**Calculated change in volume per atom and maximum atomic spin moment of point defects in crystals that contain strontium**

The table below lists the calculated change in volume per atom and maximum atomic spin moment of 10 point defects in crystals that contain strontium, obtained with PBEsol in the unnamed code.

```
crystal   crystal structure                                          defect  change in volume (%)  max. spin moment of an atom (μB)
SrHfO3               I4/mcm                      Sc-doped, cell of 30 atoms                  −2.0                               0.5
SrCaSb               I4/mmm                      Si-doped, cell of 30 atoms                  −1.4                               0.0
SrPdAs             P6_3/mmc                      Co-doped, cell of 24 atoms                  −1.2                               1.5
SrTiO3               P4/mmm  25% V, +1.5% biaxial strain in the (001) plane                  −0.8                               0.5
Sr2GeO4                Ama2                      La-doped, cell of 28 atoms                   0.1                               0.2
SrO2                   Cmcm                      La-doped, cell of 36 atoms                   0.2                               0.5
SrRuP2O8               C2/m                      Si-doped, cell of 36 atoms                   0.9                               1.3
SrNi4O8                R-3m                      Pd-doped, cell of 26 atoms                   1.8                               0.8
SrZrO3                 Pnma                                         4.17% P                   3.1                               0.4
SrSnO3                 Imma                                         16.7% P                  15.3                               0.5
```

No obvious connection between the change in volume per atom and the maximum atomic spin moment emerges from these values.